Computed formation energy and lattice parameter a of crystals of space group P-62m that contain hafnium

Calculated formation energy and lattice parameter a for 8 crystals of space group P-62m that contain hafnium are given in the table. The calculations used SevenNet-l3i5 as implemented in SevenNet. The mean atomic mass requires no calculation beyond the formula itself. It should be kept in mind that such calculations do not show whether every one of these crystals can be made. Some are known only as hypothetical structures.

| crystal | formation energy (eV/atom) | mean atomic mass (u) | a (Å) |
|---|---|---|---|
| HfTa5N6 | -1.247 | 97.27 | 5.272 |
| Hf3P2S3 | -1.130 | 86.70 | 7.093 |
| HfRhGe | -0.891 | 118.01 | 6.629 |
| ZrHfRe2Si2 | -0.784 | 116.38 | 6.992 |
| ZrHfFe2Si2 | -0.753 | 72.93 | 6.438 |
| ZrHfMn2Si2 | -0.733 | 72.63 | 6.528 |
| ZrHfW2Si2 | -0.631 | 115.59 | 6.972 |
| ScHf5 | -0.028 | 156.23 | 5.544 |

The lattice parameter a ranges from 5.272 Å for HfTa5N6 to 7.093 Å for Hf3P2S3. I see no clear relation between the lattice parameter a and the formation energy in this table. Averaged over the 4 crystals that contain zirconium, the lattice parameter a is 6.732 Å. For the rest of the table the mean is 6.135 Å.